Each row of the table is one of 8 crystals of four elements. The columns give the band gap, effective electron mass and mean nearest-neighbour distance. All entries were obtained with PBE+D3(BJ) in GPAW 26.7.0.

| crystal | band gap (eV) | electron mass (mₑ) | mean nearest-neighbour distance (Å) |
|---|---|---|---|
| Al2BAs2P (Imm2) | 0.51 | 0.347 | 2.18 |
| CuBiSbCl (P3m1) | 0.50 | 0.296 | 2.56 |
| SrZrI2O2 (P4mm) | 1.13 | 0.714 | 2.57 |
| AlBBiAs (R3m) | 0.33 | 0.045 | 2.25 |
| MoSnTeO8 (P3m1) | 1.54 | 0.506 | 1.80 |
| MgCdH4O4 (C2/m) | 2.47 | 0.380 | 1.22 |
| AlCuCl2F2 (P4mm) | 0.85 | 0.337 | 1.98 |
| LiInPI (R3m) | 0.63 | 0.399 | 2.69 |

The table shows a tendency. A larger effective electron mass usually comes with a larger band gap. SrZrI2O2 and MgCdH4O4 go against this tendency. SrZrI2O2 has the larger effective electron mass, 0.714 mₑ against 0.380 mₑ. Yet its band gap is smaller, 1.13 eV against 2.47 eV. The mean effective electron mass is 0.533 mₑ for the 3 crystals that contain oxygen. For the rest it is 0.285 mₑ. The largest effective electron mass in the table belongs to SrZrI2O2, with 0.714 mₑ. The smallest belongs to AlBBiAs, with 0.045 mₑ. With PBE+D3(BJ), calculated band gaps tend to fall short of measured ones.